# Results for crystals of space group P6_3/mmc: densities

For 11 crystals of space group P6_3/mmc, the densities were calculated with VASP 6.6.1 at the RPBE level. The results are given in the table. Unlike the other quantities, the mean atomic mass follows from the composition alone and was not obtained from the calculations.

| crystal | mean atomic mass (u) | density (g/cm³) |
|---|---|---|
| Y | 88.9 | 4.34 |
| Cr | 52.0 | 7.11 |
| Zn | 65.4 | 6.84 |
| Sr | 87.6 | 2.48 |
| Al | 27.0 | 2.66 |
| Be | 9.0 | 1.85 |
| Cu | 63.5 | 8.46 |
| Ag | 107.9 | 9.59 |
| Re | 186.2 | 20.50 |
| W | 183.8 | 18.24 |
| Rh | 102.9 | 11.90 |

Crystals with a higher density tend to have a higher mean atomic mass as well. A departure from this tendency is seen for Cr and Sr. Although the density of Cr (7.11 g/cm³) is higher than that of Sr (2.48 g/cm³), its mean atomic mass is lower, at 52.0 u against 87.6 u.

Heavier atoms and a lower density are both found for Sr relative to Cr. The explanation lies in the room the atoms take up: a volume per atom of 58.6 Å³ is obtained for Sr, compared with 12.2 Å³ for Cr. With density given by mean atomic mass over volume per atom, the volume difference determines the order. The density ranges from 1.85 g/cm³ for Be to 20.50 g/cm³ for Re.